### Calculated maximum zone-centre phonon frequency without LO shift and band gap for crystals of space group R3m

Listed below are 10 crystals of space group R3m together with their maximum zone-centre phonon frequency without LO shift and band gap. The values come from PBE calculations performed in Quantum ESPRESSO. The mean atomic mass given in the table is derived from the composition alone.

```
crystal	max. phonon at Γ, no LO shift (cm⁻¹)	mean atomic mass (u)	band gap (eV)
MgHgSe2	258.0	95.71	0.194
Hg2TeSe	147.2	151.94	0.000
CsRbICl	100.3	95.18	3.807
Cd2TeSe	163.6	107.85	0.156
CdZnS2	308.4	60.48	1.272
Zn2TeSe	198.2	84.33	0.479
SrZrO3	536.8	45.37	3.472
In2CS	514.5	68.43	0.000
Cu3TeS3Cl	332.8	56.23	0.707
MgHgTeSe	232.0	107.87	0.179
```

- Of all entries, SrZrO3 shows the highest maximum zone-centre phonon frequency without LO shift (536.8 cm⁻¹). At the other end stands CsRbICl, with 100.3 cm⁻¹.
- Crystals with a higher mean atomic mass tend to have a lower maximum zone-centre phonon frequency without LO shift, although the trend is not without exceptions.
- A case that does not fit is the comparison of MgHgTeSe (mean atomic mass 107.87 u, maximum zone-centre phonon frequency without LO shift 232.0 cm⁻¹) with CsRbICl (mean atomic mass 95.18 u, maximum zone-centre phonon frequency without LO shift 100.3 cm⁻¹), where the higher mean atomic mass is accompanied by a higher maximum zone-centre phonon frequency without LO shift.
- Another exception concerns MgHgSe2 and Zn2TeSe. Although the mean atomic mass of MgHgSe2 (95.71 u) is higher than that of Zn2TeSe (84.33 u), the maximum zone-centre phonon frequency without LO shift of MgHgSe2 (258.0 cm⁻¹) is higher than that of Zn2TeSe (198.2 cm⁻¹).
- The series Zn2TeSe 198.2 cm⁻¹, Cd2TeSe 163.6 cm⁻¹, Hg2TeSe 147.2 cm⁻¹ shows the maximum zone-centre phonon frequency without LO shift decreasing steadily as one element moves down its group.
- For the 5 entries that contain selenium, the maximum zone-centre phonon frequency without LO shift averages 199.8 cm⁻¹. The corresponding mean for the other entries is 358.6 cm⁻¹.